I calculated the net spin moment per atom, formation energy and volume per atom of 15 crystals that contain rhenium with PBE+U, running VASP 6.6.1, and set out the values in the table below.

```
crystal              net moment per atom (μB)  formation energy (eV/atom)  volume per atom (Å³)
Mn2Re2O7 (I4_1/amd)                      0.00                       −1.89                  12.1
Mn5Re2O12 (C2/m)                         1.21                       −1.99                  12.2
Ba4MnRe2O12 (R-3m)                       0.26                       −2.74                  14.4
Mn2FeReO6 (P2_1/c)                       0.00                       −1.90                  11.2
Ca2MnReO6 (P2_1/c)                       0.40                       −2.67                  12.3
Sr4CrReO8 (P4/mmm)                       0.00                       −2.76                  14.1
Eu3ReB7 (Cmcm)                           1.87                       −0.10                  12.9
Sr4MnRe2O12 (R3m)                        0.26                       −2.66                  14.0
VRePb2O6 (C2/m)                          0.20                       −1.88                  13.1
MnReO5 (Pnma)                            0.00                       −1.82                  16.6
KVRe2O8 (P-3m1)                          0.17                       −2.17                  18.1
Co2Re2O7 (R-3m)                          0.07                       −1.53                  11.6
CsVRe2O8 (P-3m1)                         0.17                       −2.19                  20.6
Ca4CrRe2O12 (R-3m)                       0.10                       −2.67                  12.0
Sr2CoReO6 (I4/m)                         0.00                       −2.47                  12.7
```

For these crystals, formation energy and volume per atom seem to vary independently of one another. Among the crystals that contain strontium, of which there are 3, the formation energy averages −2.63 eV/atom, while among the rest it averages −1.96 eV/atom.

Some of these crystals exist only on paper, and calculations of this kind cannot settle whether all of them can be made.